For 7 crystals of the CdI2 type, we collect here the volume per atom and density as obtained from PBEsol calculations carried out in VASP. Note that the mean atomic mass is determined by the composition, not by the calculations.

\begin{tabular}{lrrr}
\hline
crystal & volume per atom (Å³) & density (g/cm³) & mean atomic mass (u) \\
\hline
SrCl2 & 33.1 & 2.6 & 52.84 \\
MoS2 & 17.6 & 5.0 & 53.36 \\
PdS2 & 16.4 & 5.7 & 56.85 \\
SnS2 & 23.2 & 4.4 & 60.94 \\
HfS2 & 22.0 & 6.1 & 80.87 \\
Pb2H & 21.1 & 10.9 & 138.47 \\
MnPt2 & 14.5 & 17.0 & 148.37 \\
\hline
\end{tabular}

In terms of volume per atom, the table spans from MnPt2, at 14.5 Å³, up to SrCl2, at 33.1 Å³. A larger volume per atom generally goes along with a lower density in this set. Not every pair follows this pattern. Although HfS2 has a larger volume per atom than MoS2, 22.0 Å³ versus 17.6 Å³, its density of 6.1 g/cm³ is higher than that of MoS2, which is 5.0 g/cm³. Comparing HfS2 with MoS2, the larger volume per atom of HfS2 would by itself lower its density. Its mean atomic mass of 80.87 u, however, exceeds the 53.36 u of MoS2, and since density is the ratio of the two, HfS2 ends up the denser.